### A table of formation energy and volume per atom for crystals of space group Imm2

For this exercise we take 15 crystals of space group Imm2 and tabulate their formation energy and volume per atom, values that were calculated with PBE+D3(BJ) using VASP 6.6.1. Only the mean atomic mass does not stem from the calculations, since the formula already determines it.

| crystal | mean atomic mass (u) | formation energy (eV/atom) | volume per atom (Å³) |
|---|---|---|---|
| VW3S8 | 71.58 | −0.95 | 17.102 |
| Hf3WS8 | 81.32 | −1.27 | 20.142 |
| TaW3Se2S6 | 90.23 | −0.90 | 18.301 |
| Nb2WMoSe8 | 91.45 | −0.72 | 20.446 |
| Nb3WS8 | 59.92 | −1.10 | 18.410 |
| ZrW3Se2S6 | 82.75 | −0.92 | 18.893 |
| AlB3P4 | 22.91 | 0.25 | 16.792 |
| NbW2MoS8 | 67.75 | −1.01 | 17.575 |
| P2CO5 | 19.24 | −0.85 | 11.724 |
| NbWMo2Se8 | 91.70 | −0.69 | 20.041 |
| WSeS | 98.29 | −0.75 | 18.665 |
| Nb2TeS3 | 68.27 | −0.98 | 20.602 |
| Ta2NbMoSe8 | 98.54 | −0.77 | 20.906 |
| Au4BrCl3 | 121.77 | −0.19 | 25.475 |
| NbMo3Se8 | 84.38 | −0.72 | 19.968 |

The volume per atom ranges from 11.724 Å³ for P2CO5 up to 25.475 Å³ for Au4BrCl3. The mean atomic mass and the volume per atom tend to rise together: where the mean atomic mass is higher, the volume per atom is usually larger too. A case that runs against it is WSeS, whose mean atomic mass of 98.29 u exceeds the 68.27 u of Nb2TeS3, while its volume per atom of 18.665 Å³ is smaller than the value for Nb2TeS3, 20.602 Å³.